**Mean nearest-neighbour distance and band gap in crystals that contain magnesium, computed values**

Using the unnamed code with PBE, mean nearest-neighbour distance and band gap were calculated for 14 crystals that contain magnesium. The table gives the results. Usually PBE gives band gaps below the measured ones.

| crystal | structure | mean nearest-neighbour distance (Å) | band gap (eV) |
|---|---|---|---|
| MgRuSn4 | I4/mcm | 2.87 | 0.00 |
| MgZnIN | R3m | 2.41 | 0.00 |
| Mg6InCd | P4/mmm | 3.16 | 0.00 |
| Mg5TeSe3S | Imm2 | 2.59 | 1.78 |
| MgZn3Cd8Pd2Pt2 | Fmm2 | 2.82 | 0.00 |
| MgHg2SeS2 | P3m1 | 2.56 | 0.00 |
| MgZn2O3 | Cmc2_1 | 1.99 | 1.52 |
| MgZn2Sn3O6 | P3m1 | 2.09 | 0.76 |
| MgAl | Pmma | 2.96 | 0.00 |
| MgCo2O4 | spinel | 1.94 | 0.90 |
| LaMg2 | I4_1/amd | 3.28 | 0.00 |
| Mg3SbAs | Pmm2 | 2.75 | 0.40 |
| MgIn3 | R-3m | 3.29 | 0.00 |
| MgZn2O3 | Cm | 1.99 | 1.43 |

In general, the mean nearest-neighbour distance falls as the band gap rises, with a few departures. Mg5TeSe3S and MgZn2Sn3O6 go against this: Mg5TeSe3S has the larger band gap (1.78 eV against 0.76 eV), yet its mean nearest-neighbour distance is larger, 2.59 Å against 2.09 Å. A further exception: Mg3SbAs has the larger band gap (0.40 eV against 0.00 eV for MgZnIN), but its mean nearest-neighbour distance (2.75 Å) is larger than the 2.41 Å of MgZnIN. Of all entries, MgIn3 has the largest mean nearest-neighbour distance (3.29 Å) and MgCo2O4 the smallest (1.94 Å).